Below are 12 crystals of space group R3m with their formation energy, density and volume per atom, all computed with PBE using VASP 6.6.1.

| crystal | formation energy (eV/atom) | density (g/cm³) | volume per atom (Å³) |
|---|---|---|---|
| GeSnPb8 | 0.246 | 7.48 | 41.06 |
| ZnAlTlO4 | -1.673 | 7.00 | 12.22 |
| KTaO3 | -2.675 | 6.80 | 13.10 |
| LaFeO3 | -2.358 | 6.50 | 12.41 |
| NbC | -0.055 | 6.18 | 14.11 |
| SnC4 | 1.310 | 5.84 | 9.48 |
| Ga2In2SbAs3 | -0.198 | 5.24 | 28.32 |
| Al2Ga3BiAs4 | -0.278 | 5.04 | 25.45 |
| In4P3N | -0.033 | 4.95 | 23.75 |
| GeC4 | 0.788 | 4.87 | 8.23 |
| Mg4SnTeSe4 | -0.976 | 4.69 | 23.35 |
| NaBS2 | -0.303 | 2.25 | 18.04 |

Here the formation energy gives no clear indication of the density. Averaged over the 3 crystals that contain oxygen, the density is 6.77 g/cm³, against 5.17 g/cm³ for the rest. No crystal in the table exceeds GeSnPb8 in density (7.48 g/cm³), and none falls below NaBS2 (2.25 g/cm³). Whether each of these crystals can actually be made is not settled by such calculations, and some are purely hypothetical.